**Distance to the site's neighbours and substitution energy calculated for yttrium-doped crystals that contain oxygen**

The table below gives the distance to the site's neighbours and substitution energy of 8 yttrium-doped crystals that contain oxygen. All values were obtained from MACE-MPA-0 calculations carried out in MACE.

| crystal | crystal structure | defect | mean distance to neighbours (Å) | substitution energy (eV) |
|---|---|---|---|---|
| BaTiO3 | P4mm | Y-doped, cell of 40 atoms | 2.804 | -1.1 |
| LaMg2TaO6 | R-3 | Y-doped, cell of 40 atoms | 2.320 | -0.3 |
| ScAl2InO6 | R3 | Y-doped, cell of 40 atoms | 2.298 | 0.1 |
| ZrO2 | Pca2_1 | Y-doped, cell of 24 atoms | 2.323 | 1.2 |
| Hf3TiO8 | P-43m | Y-doped, cell of 48 atoms | 2.149 | 1.3 |
| ZrHfO4 | Pc | Y-doped, cell of 24 atoms | 2.304 | 1.4 |
| HfO2 | P4_2/nmc | Y-doped, +0.75% biaxial strain in the (001) plane, cell of 24 atoms | 2.275 | 2.0 |
| Hf2SiSnO8 | I-4m2 | Y-doped, cell of 24 atoms | 2.196 | 2.1 |

Broadly speaking, the distance to the site's neighbours and the substitution energy move in opposite directions: where the former is larger, the latter is usually lower. The comparison of Y-doped HfO2 with Y-doped Hf3TiO8 runs counter to this trend. Although Y-doped HfO2 has the larger distance to the site's neighbours of the two (2.275 Å against 2.149 Å), its substitution energy is higher (2.0 eV against 1.3 eV). Values of the distance to the site's neighbours range from 2.149 Å for Y-doped Hf3TiO8 to 2.804 Å for Y-doped BaTiO3. With distances to the site's neighbours of 2.298 Å and 2.304 Å, Y-doped ScAl2InO6 and Y-doped ZrHfO4 are nearly matched, but the substitution energy of Y-doped ScAl2InO6 is 0.1 eV and that of Y-doped ZrHfO4 is 1.4 eV. Only neutral defects are considered, and atoms are taken from or returned to the pure elements.